Band gap and formation energy computed for crystals of space group Imma that contain oxygen

20 crystals of space group Imma that contain oxygen were calculated with PBEsol in Quantum ESPRESSO 7.5. The table gives their band gap and formation energy. The column of mean atomic mass was taken from the formulas, not computed.

\begin{tabular}{lrrr}
\hline
crystal & band gap (eV) & formation energy (eV/atom) & mean atomic mass (u) \\
\hline
Cd2SiO4 & 0.568 & -1.70 & 45 \\
ZnAlGaO4 & 3.171 & -2.28 & 32 \\
YAlO3 & 4.365 & -3.42 & 33 \\
Cd2SnO4 & 0.218 & -1.37 & 58 \\
CuAgO4 & 0.000 & 0.12 & 39 \\
LaAlO3 & 3.732 & -3.42 & 43 \\
RuPbO3 & 0.000 & -1.03 & 71 \\
MgVCrO4 & 0.000 & -2.36 & 27 \\
Co2CuS2O2 & 0.000 & -0.65 & 40 \\
MgGa2O4 & 2.665 & -2.22 & 33 \\
Li2CoNiO4 & 0.000 & -1.47 & 24 \\
InCuSnO4 & 0.000 & -1.24 & 52 \\
InGaZnO4 & 1.610 & -1.70 & 45 \\
YVO3 & 0.000 & -2.98 & 38 \\
VZnCrO4 & 0.000 & -2.01 & 33 \\
BaLiCuO2 & 2.026 & -1.68 & 48 \\
BaZrGe2O7 & 2.232 & -2.35 & 44 \\
PdPbO2 & 0.000 & -0.84 & 86 \\
ScAlO3 & 3.524 & -3.30 & 24 \\
LiTiCrO4 & 0.950 & -2.58 & 24 \\
\hline
\end{tabular}

ScAlO3 3.524 eV, YAlO3 4.365 eV, LaAlO3 3.732 eV. The band gap does not change in one direction down the group. A higher formation energy tends to go with a smaller band gap in this set. BaLiCuO2 and YVO3 go against this: BaLiCuO2 has the higher formation energy (-1.68 eV/atom against -2.98 eV/atom), yet its band gap is larger, 2.026 eV against 0.000 eV. Cd2SiO4 and MgVCrO4 also go against the tendency. The formation energy of Cd2SiO4 is higher, -1.70 eV/atom compared with -2.36 eV/atom, while the band gap of Cd2SiO4 is larger, 0.568 eV compared with 0.000 eV for MgVCrO4.

PBEsol usually gives band gaps that are smaller than measured.